# Calculated ionisation energy, band gap and mean nearest-neighbour distance for films with (11-20) faces

Here are 8 films with (11-20) faces with their ionisation energy, band gap and mean nearest-neighbour distance. The values come from LDA calculations run in Quantum ESPRESSO 7.5.

| crystal | crystal structure | film | ionisation energy (eV) | band gap (eV) | mean nearest-neighbour distance (Å) |
|---|---|---|---|---|---|
| CaHfO2F2(11-20) | R3m | 3.7 Å | 6.522 | 4.6 | 2.035 |
| ScAlO3(11-20) | R3c | 5.0 Å | 6.854 | 4.0 | 1.860 |
| K2ICl(11-20) | R-3m | 11.4 Å | 5.528 | 3.6 | 3.079 |
| Al3In2As3P2(11-20) | R3m | 4.0 Å | 5.710 | 1.8 | 2.385 |
| InBP2(11-20) | R3m | 3.6 Å | 5.546 | 1.1 | 2.020 |
| GaAgO2(11-20) | P3m1 | 7.7 Å | 6.221 | 0.8 | 1.907 |
| LiZnSb(11-20) | P6_3mc | 6.5 Å | 4.625 | 0.3 | 2.630 |
| SbAs(11-20) | R3m | 6.1 Å | 4.888 | 0.2 | 2.578 |

The largest mean nearest-neighbour distance belongs to K2ICl(11-20) (3.079 Å), the smallest to ScAlO3(11-20) (1.860 Å). On the whole, mean nearest-neighbour distance goes down as ionisation energy goes up: where the ionisation energy is higher, the mean nearest-neighbour distance tends to be smaller. CaHfO2F2(11-20) and InBP2(11-20) go against this. CaHfO2F2(11-20) has the higher ionisation energy of the two (6.522 eV against 5.546 eV), yet its mean nearest-neighbour distance is larger: 2.035 Å against 2.020 Å. Look at K2ICl(11-20) and InBP2(11-20): ionisation energy of 5.528 eV and 5.546 eV, nearly equal, mean nearest-neighbour distance of 3.079 Å and 2.020 Å, clearly not.